Calculations with PBEsol in the unnamed plane-wave code gave the density, mean nearest-neighbour distance and minimum direct gap shown here for 11 crystals of space group Fm-3m. Unlike the other quantities, the mean atomic mass requires no calculation beyond the formula.

| crystal | density (g/cm³) | mean nearest-neighbour distance (Å) | minimum direct gap (eV) | mean atomic mass (u) |
|---|---|---|---|---|
| Sr2NbInO6 | 5.87 | 2.163 | 3.756 | 48 |
| Cs2AgBiCl6 | 4.34 | 2.875 | 2.659 | 80 |
| PbF3 | 4.85 | 2.129 | 2.401 | 66 |
| Cs2YCuCl6 | 3.88 | 2.745 | 2.681 | 63 |
| LaMg2NbO6 | 4.11 | 2.200 | 0.316 | 38 |
| Ca2ZrHfO6 | 5.43 | 2.209 | 3.461 | 45 |
| Cs2YInBr6 | 3.95 | 3.066 | 2.613 | 95 |
| Cs2GeF6 | 4.18 | 2.124 | 6.331 | 50 |
| SrGeF6 | 3.07 | 1.882 | 6.280 | 34 |
| Cs2LiSbI6 | 4.69 | 3.169 | 2.135 | 116 |
| ScNbPb2O6 | 8.11 | 2.164 | 2.518 | 65 |

Crystals with a larger mean nearest-neighbour distance tend to have a higher mean atomic mass. Against the trend, Ca2ZrHfO6, although its mean nearest-neighbour distance (2.209 Å) is larger than that of PbF3 (2.129 Å), has a mean atomic mass of 45 u, which is lower than the 66 u of PbF3. The comparison of LaMg2NbO6 with Cs2GeF6 is also not in line with the tendency: LaMg2NbO6 has the larger mean nearest-neighbour distance of the two (2.200 Å for LaMg2NbO6, 2.124 Å for Cs2GeF6), and nevertheless its mean atomic mass is lower (38 u for LaMg2NbO6, 50 u for Cs2GeF6). The largest mean nearest-neighbour distance in the table belongs to Cs2LiSbI6 (3.169 Å), the smallest mean nearest-neighbour distance to SrGeF6 (1.882 Å).